### Linear thermal expansion coefficient at 300 K and Young's modulus of crystals of two elements

For 10 crystals of two elements we compute the linear thermal expansion coefficient at 300 K and Young's modulus with PBEsol, using VASP 6.6.1, and collect the results in the table below. Unlike the other columns, the mean atomic mass requires no calculation, since the formula determines it.

```
crystal             linear thermal expansion at 300 K (×10⁻⁶/K)  Young's modulus (GPa)  mean atomic mass (u)
LiO (P6_3/mmc)                                               24                 131.35                    11
K2S (antifluorite)                                           27                  25.77                    37
NbAl3 (I4/mmm)                                                9                 260.44                    43
Ni3S2 (R32)                                                  10                 163.26                    48
RbO (Immm)                                                   28                  29.48                    51
MoC (P6_3/mmc)                                                4                 242.76                    54
HfAl3 (I4/mmm)                                               10                 212.46                    65
HfAl3 (Cu3Au type)                                           11                 171.82                    65
TaSi2 (P6_222)                                                7                 362.43                    79
TaPd2 (Immm)                                                  9                 232.03                   131
```

For the linear thermal expansion coefficient at 300 K, RbO marks the upper end of the table at 28 ×10⁻⁶/K, and MoC marks the lower end at 4 ×10⁻⁶/K. A higher Young's modulus tends to go with a smaller linear thermal expansion coefficient at 300 K in this table. One exception concerns NbAl3 and MoC: NbAl3 has the higher Young's modulus, 260.44 GPa compared with 242.76 GPa, but its linear thermal expansion coefficient at 300 K, 9 ×10⁻⁶/K, is larger than the 4 ×10⁻⁶/K of MoC.